This memo covers 6 point defects in crystals that contain rhodium. Their density of states near the Fermi level and maximum atomic spin moment come from PBE calculations run in Quantum ESPRESSO and are given in the table that follows.

```
crystal	crystal structure	defect	DOS within 0.4 eV of the Fermi level (states/eV per atom)	max. spin moment of an atom (μB)
Al2CoRh	P4/mmm	Rh-on-Co antisite, cell of 32 atoms	0.35	0.34
Al3CoPtRh	P4mm	Rh-on-Pt antisite, cell of 24 atoms	0.43	0.72
Al4CoRhRu2	P4/mmm	25% Mo	0.56	0.85
AlRh	CsCl type	12.5% Mo	0.62	1.09
PtRhO4	Cmmm	Fe-doped, cell of 24 atoms	0.56	1.30
CoRh	WC type	8.33% Pd	1.17	2.01
```

The table shows a positive tendency between maximum atomic spin moment and density of states near the Fermi level. A larger maximum atomic spin moment mostly comes with a higher density of states near the Fermi level. Fe-doped PtRhO4 and AlRh with 12.5% Mo go against this tendency. The maximum atomic spin moment of Fe-doped PtRhO4 (1.30 μB) is larger than that of AlRh with 12.5% Mo (1.09 μB), yet its density of states near the Fermi level (0.56 states/eV per atom) is lower than the density of states near the Fermi level of AlRh with 12.5% Mo (0.62 states/eV per atom). The largest maximum atomic spin moment in the table belongs to CoRh with 8.33% Pd, and the smallest maximum atomic spin moment belongs to the Rh-on-Co antisite in Al2CoRh.